The following table gathers 12 crystals that contain oxygen. For each of them, the mean nearest-neighbour distance and minimum optical phonon frequency were obtained by calculation with SevenNet-0 in SevenNet.

| crystal | structure | mean nearest-neighbour distance (Å) | min. optical phonon at Γ (cm⁻¹) |
|---|---|---|---|
| Mg4SiSnO8 | F-43m | 1.889 | 152.0 |
| SrSO3 | P2_1/m | 1.762 | 82.2 |
| ScAlInBiO6 | R3 | 2.036 | 77.0 |
| SrZnSi2O6 | C2/c | 1.763 | 65.6 |
| ScIn2Cu3O6 | C2/m | 1.933 | 49.8 |
| BaSrZr2O6 | Pmm2 | 2.244 | 46.8 |
| Ba3HfAl2O8 | Cm | 2.065 | −61.8 |
| TiIrO4 | Cmmm | 1.991 | −142.2 |
| SrHfAl2O6 | R32 | 1.969 | −234.0 |
| Lu2AlBiO6 | I4/m | 2.012 | −299.1 |
| ZrNbGe2O6 | P4/mmm | 2.149 | −340.6 |
| SrAs2H4O8 | P-1 | 1.371 | −456.5 |

The minimum optical phonon frequency spans a range from −456.5 cm⁻¹ for SrAs2H4O8 up to 152.0 cm⁻¹ for Mg4SiSnO8. In this set of crystals, knowing the mean nearest-neighbour distance tells us little about the minimum optical phonon frequency. The two show no clear connection. ScAlInBiO6 and Lu2AlBiO6 have nearly the same mean nearest-neighbour distance, 2.036 Å and 2.012 Å, but clearly different minimum optical phonon frequency: 77.0 cm⁻¹ for ScAlInBiO6 and −299.1 cm⁻¹ for Lu2AlBiO6. In the table, a negative frequency denotes an imaginary one. Its presence tells us that the structure is not stable in the form considered here.